Fermi velocity and net spin moment per atom for a set of crystals of three elements

For 10 crystals of three elements, the table gives the Fermi velocity and net spin moment per atom as obtained from optB86b-vdW calculations carried out with VASP 6.6.1. The atomic positions and cell shapes had already been relaxed with PBEsol before the present calculations. The mean atomic mass in the table is not a result of the calculations but follows directly from the chemical formula.

| crystal | structure | mean Fermi velocity (×10⁵ m/s) | mean atomic mass (u) | net moment per atom (μB) |
|---|---|---|---|---|
| Ti2CoCu | P4/mmm | 2.3 | 54.6 | 0.00 |
| FeCoB2 | Amm2 | 2.0 | 34.1 | 0.16 |
| NaNiO2 | R-3m | 1.4 | 28.4 | 0.25 |
| LiVSe2 | R-3m | 0.9 | 54.0 | 0.50 |
| NaVSe2 | R-3m | 1.0 | 58.0 | 0.50 |
| Co2RhIr | Cm | 3.1 | 103.2 | 0.55 |
| TiCrN2 | P4/mmm | 5.0 | 32.0 | 0.60 |
| MnAl2Fe | P4/mmm | 2.7 | 41.2 | 0.61 |
| CrAlCo2 | Heusler | 1.2 | 49.2 | 0.75 |
| NaFeO2 | R-3m | 1.2 | 27.7 | 1.17 |

No clear trend links the mean atomic mass to the Fermi velocity among the entries listed. The highest Fermi velocity in the table belongs to TiCrN2 (5.0 ×10⁵ m/s), the lowest to LiVSe2 (0.9 ×10⁵ m/s). Among the entries, 3 crystals contain sodium. Their Fermi velocity averages 1.2 ×10⁵ m/s, while the others average 2.5 ×10⁵ m/s.